## Point defects in crystals that contain fluorine and their calculated maximum atomic spin moment and maximum gap near the Fermi level

Listed below are the maximum atomic spin moment and maximum gap near the Fermi level of 7 point defects in crystals that contain fluorine, as calculated in SIESTA 5.4.2 with BLYP. Structural relaxation had been carried out beforehand with PBEsol, and the resulting structures were used without further change.

| crystal | crystal structure | defect | max. spin moment of an atom (μB) | max. gap near the Fermi level (eV) |
|---|---|---|---|---|
| AlF3 | ReO3 type | F interstitial, cell of 33 atoms | 0.79 | 7.263 |
| BaAlBO3F2 | P-62c | K-doped, cell of 48 atoms | 0.07 | 6.582 |
| CrF3 | R-3c | H interstitial, cell of 33 atoms | 2.93 | 1.145 |
| Li2MnF5 | C2/c | Pt-doped, cell of 32 atoms | 3.55 | 0.975 |
| NiF2 | P4_2/mnm | Cr-doped, cell of 24 atoms | 2.77 | 0.727 |
| PdF4 | I4_1md | Co-doped, cell of 30 atoms | 0.65 | 0.337 |
| NiPtF6 | R-3 | Cu interstitial, cell of 33 atoms | 1.59 | 0.311 |

Among these crystals, the maximum atomic spin moment is largest for Pt-doped Li2MnF5 (3.55 μB) and smallest for K-doped BaAlBO3F2 (0.07 μB). The maximum gap near the Fermi level does not appear to follow the maximum atomic spin moment in any consistent way across this set of crystals.